Calculations with r2SCAN in VASP 6.6.1 gave the volume per atom, degree of spin polarisation near the Fermi level, net spin moment per atom and density of states near the Fermi level of 8 crystals that contain bismuth, which are collected in this table.

| crystal | volume per atom (Å³) | degree of spin polarisation (%) | net moment per atom (μB) | DOS within 0.2 eV of the Fermi level (states/eV per atom) |
|---|---|---|---|---|
| MnPtBi (P4_2/mmc) | 22.274 | 8.2 | 1.6 | 0.41 |
| Sr2FeBiO6 (P4/mmm) | 13.597 | 50.6 | 0.5 | 0.10 |
| LuFe2BiO6 (P4/mmm) | 11.144 | 54.8 | 0.8 | 0.36 |
| MnFeBi2O6 (R-3) | 11.935 | 54.8 | 0.7 | 0.23 |
| NiBiO3 (Imma) | 11.164 | 77.9 | 0.2 | 0.18 |
| AlRuBi2O6 (R-3) | 11.676 | 99.9 | 0.1 | 0.41 |
| FeRuBi2O6 (R3) | 12.530 | 100.0 | 0.6 | 0.36 |
| MnBiO3 (R3m) | 12.639 | 100.0 | 0.8 | 0.12 |

A pair with nearly equal volume per atom was LuFe2BiO6, at 11.144 Å³, and NiBiO3, at 11.164 Å³. The density of states near the Fermi level was 0.36 states/eV per atom for the first and 0.18 states/eV per atom for the second. Within this table, no clear connection was found between the volume per atom of a crystal and its density of states near the Fermi level.